Calculated maximum atomic spin moment and density of states near the Fermi level for point defects in crystals that contain aluminium

The table lists maximum atomic spin moment and density of states near the Fermi level for 10 point defects in crystals that contain aluminium, calculated with PBE in FLEUR MaX-R8.1. Structural relaxation was done beforehand, with PBEsol.

| crystal | crystal structure | defect | max. spin moment of an atom (μB) | DOS within 0.4 eV of the Fermi level (states/eV per atom) |
|---|---|---|---|---|
| Mn3AlC | Pm-3m | 25% B | 1.309 | 0.84 |
| Al3CoNi | R3m | 25% Zn | 1.187 | 0.71 |
| CeAl2 | cubic Laves | Ce vacancy, cell of 23 atoms | 0.709 | 1.72 |
| MnAlGe | P4/nmm | 25% Mg | 2.064 | 0.49 |
| Al2CoNi | P4/mmm | 25% Pt | 0.621 | 0.48 |
| MnAl4Ni3 | P4/mmm | 25% Ge | 2.033 | 0.48 |
| Mn3AlN | Pm-3m | 25% C | 0.987 | 0.74 |
| AlCo | R-3m | Ru-doped, cell of 32 atoms | 0.696 | 0.91 |
| AlNi | R-3m | 25% Co | 0.455 | 0.62 |
| NbAl2Co | P4/mmm | 25% Hf | 0.472 | 0.75 |

For these crystals, the maximum atomic spin moment and the density of states near the Fermi level show no evident connection.